Each row of the table is one of 17 magnesium-doped crystals. The columns give maximum gap near the Fermi level and substitution energy, calculated with r2SCAN and the program VASP.

```
crystal     crystal structure                      defect  max. gap near the Fermi level (eV)  substitution energy (eV)
Cd2TeSe                  P3m1  Mg-doped, cell of 32 atoms                               0.730                    -1.128
Al3In2AsP4                R3m  Mg-doped, cell of 40 atoms                               1.632                     0.307
InAgSe2                 I-42d  Mg-doped, cell of 32 atoms                               0.416                    -1.385
PbS                 rock salt  Mg-doped, cell of 32 atoms                               0.678                    -1.369
NaH                 rock salt  Mg-doped, cell of 32 atoms                               3.676                     1.800
LiTaO3                    R3c  Mg-doped, cell of 40 atoms                               4.113                     0.478
In6AsP5                  C222  Mg-doped, cell of 24 atoms                               0.997                     0.260
Sc5In2N7                 C2/m  Mg-doped, cell of 28 atoms                               1.359                     3.480
LiCl                rock salt  Mg-doped, cell of 54 atoms                               5.604                     3.577
YAlN2                    R-3m  Mg-doped, cell of 28 atoms                               1.471                     2.224
Zn2Co3O8               P6_3mc  Mg-doped, cell of 26 atoms                               0.470                    -2.502
Al2InSb3                   Cm  Mg-doped, cell of 24 atoms                               1.047                     0.229
InAlN2                   P3m1  Mg-doped, cell of 36 atoms                               1.501                     2.355
CdHg2Te3                   C2  Mg-doped, cell of 24 atoms                               0.982                    -1.403
InN                  wurtzite  Mg-doped, cell of 36 atoms                               0.264                    -0.062
Zn3CdO4                    Pm  Mg-doped, cell of 32 atoms                               0.884                    -2.544
Ca2SiCO6                  R32  Mg-doped, cell of 40 atoms                               4.518                     1.396
```

Compare any two crystals in the table. In most cases, the one with the higher substitution energy also has the larger maximum gap near the Fermi level. An example against the trend is Mg-doped Sc5In2N7 compared with Mg-doped LiTaO3. With 3.480 eV against 0.478 eV, Mg-doped Sc5In2N7 has the higher substitution energy. Its maximum gap near the Fermi level, however, is smaller: 1.359 eV against 4.113 eV. The defects have no net charge. Atoms removed or added are exchanged with the pure elements.